Results for crystals that contain tin: minimum direct gaps

For 12 crystals that contain tin, the minimum direct gaps were calculated with PBE0@PBE using GPAW 26.7.0, and the results are collected in the table below. Each crystal structure was first relaxed with PBEsol, and the calculations were then performed on the relaxed structures. The mean atomic mass is not a result of the calculations. It follows directly from the chemical formula.

<table>
<tr><th>crystal</th><th>structure</th><th>minimum direct gap (eV)</th><th>mean atomic mass (u)</th></tr>
<tr><td>BaSnO3</td><td>cubic perovskite</td><td>3.760</td><td>60.81</td></tr>
<tr><td>SrSnO3</td><td>R-3</td><td>5.571</td><td>50.87</td></tr>
<tr><td>ZrSnPb2O6</td><td>R3m</td><td>5.212</td><td>72.03</td></tr>
<tr><td>HfSn3O8</td><td>P2/m</td><td>4.106</td><td>55.22</td></tr>
<tr><td>CaSnO3</td><td>cubic perovskite</td><td>5.230</td><td>41.36</td></tr>
<tr><td>SnS2</td><td>Fd-3m</td><td>2.835</td><td>60.94</td></tr>
<tr><td>Si3SnO8</td><td>Immm</td><td>6.312</td><td>27.58</td></tr>
<tr><td>GeSn5N8</td><td>R-3m</td><td>2.024</td><td>55.59</td></tr>
<tr><td>GeSnO4</td><td>P-42_1m</td><td>3.537</td><td>42.56</td></tr>
<tr><td>Sr2Sn</td><td>Pnma</td><td>0.902</td><td>97.98</td></tr>
<tr><td>BeSnAs2</td><td>I-42d</td><td>2.046</td><td>69.39</td></tr>
<tr><td>CdSnO3</td><td>R-3</td><td>3.507</td><td>55.82</td></tr>
</table>

The minimum direct gap ranges from 0.902 eV for Sr2Sn to 6.312 eV for Si3SnO8. On the whole, the minimum direct gap is smaller where the mean atomic mass is higher. ZrSnPb2O6 and GeSn5N8 go against this tendency. The mean atomic mass is higher for ZrSnPb2O6 (72.03 u) than for GeSn5N8 (55.59 u), whereas the minimum direct gap of ZrSnPb2O6, 5.212 eV, is larger than that of GeSn5N8, 2.024 eV.